This table reports calculated formation energy, mean nearest-neighbour distance and density of states near the Fermi level for 15 crystals of space group P4/mmm. All values come from PBEsol calculations performed in VASP 6.6.1.

```
crystal    formation energy (eV/atom)  mean nearest-neighbour distance (Å)  DOS within 0.2 eV of the Fermi level (states/eV per atom)
NdV2PbO5                       −2.286                                2.080                                                       1.00
Ni3PtMo4                       −0.090                                2.617                                                       0.89
Nb2CoCu                         0.095                                2.653                                                       0.82
Ta3Pt5W2                       −0.464                                2.761                                                       0.70
SrGaCO2                        −0.647                                2.143                                                       0.65
HfNiGe5                        −0.079                                2.577                                                       0.65
SrZr3O6                        −2.794                                2.201                                                       0.54
InPbTe2                        −0.301                                3.159                                                       0.41
TiAlBi2O6                      −2.111                                2.067                                                       0.31
Sr2TiMoO6                      −2.925                                2.106                                                       0.24
RbLaTi2S6                      −1.494                                2.539                                                       0.22
SrMg4Si3                       −0.287                                2.724                                                       0.21
TaCo2Cu                        −0.173                                2.521                                                       0.17
LiInO                          −1.178                                2.149                                                       0.15
La2TiZnO6                      −2.973                                2.071                                                       0.05
```

Among the crystals in the table, Nb2CoCu has the highest formation energy, at 0.095 eV/atom, and La2TiZnO6 has the lowest formation energy, at −2.973 eV/atom. In the majority of cases, the crystals of higher formation energy are also those of larger mean nearest-neighbour distance. One departure from the trend concerns HfNiGe5 and Ta3Pt5W2. With −0.079 eV/atom against −0.464 eV/atom, HfNiGe5 has the higher formation energy, but its mean nearest-neighbour distance (2.577 Å) is smaller than that of Ta3Pt5W2 (2.761 Å). Ni3PtMo4 and InPbTe2 likewise do not follow the tendency. Ni3PtMo4 shows the higher formation energy, −0.090 eV/atom compared with −0.301 eV/atom for InPbTe2, but its mean nearest-neighbour distance, 2.617 Å, is smaller than the 3.159 Å of InPbTe2.